# Density, volume per atom and density of states near the Fermi level across crystals that contain copper

The table holds calculated density, volume per atom and density of states near the Fermi level for 10 crystals that contain copper. All runs used AM05 in SIESTA 5.4.2.

```
crystal,structure,density (g/cm³),volume per atom (Å³),DOS within 0.2 eV of the Fermi level (states/eV per atom)
CaCuO2,P4/mmm,4.8,11.63,0.2
CdCu3O4,P3m1,6.2,12.29,1.0
TiNb2CoCu6,P4mm,8.7,12.91,0.8
YCu5,P6/mmm,7.9,14.18,0.5
InCu2,P6_3/mmc,9.1,14.70,0.2
ScCu,Cmcm,5.3,16.89,0.8
Hf2Cu,I4/mmm,13.0,17.88,0.5
Cu3Ag3Bi2,Pmm2,10.6,18.25,0.4
InCu2Sb,P-6m2,8.1,18.62,0.3
CuAgAu2Sn2,Immm,11.7,18.92,0.3
```

Crystals with a higher density mostly have a larger volume per atom as well, though not in every case. Compare TiNb2CoCu6 with ScCu: TiNb2CoCu6 has the higher density (8.7 g/cm³ versus 5.3 g/cm³), but a volume per atom (12.91 Å³) that is smaller than that of ScCu (16.89 Å³). Density equals the mean atomic mass divided by the volume per atom. With mass in u and volume in Å³, multiplying by 1.6605 gives g/cm³. The largest volume per atom in the table belongs to CuAgAu2Sn2, at 18.92 Å³, and the smallest to CaCuO2, at 11.63 Å³.